For 6 crystals that contain scandium, the elastic constant C33 and elastic constant C12 given here come from r2SCAN+rVV10 calculations run in VASP.

```
crystal,structure,C33 (GPa),C12 (GPa)
Sc2Te2Se,R-3m,44.3,21.0
ScTe,NiAs type,117.0,37.3
ScSe,NiAs type,161.3,44.2
ScS,NiAs type,212.4,52.5
BaScO2F,P4/mmm,259.6,90.0
ScGaN2,R-3m,463.2,142.2
```

Elastic constants C12 and elastic constants C33 put the crystals in one and the same order. The elastic constant C12 of ScGaN2, 142.2 GPa, is the highest elastic constant C12 listed, while that of Sc2Te2Se, 21.0 GPa, is the lowest elastic constant C12.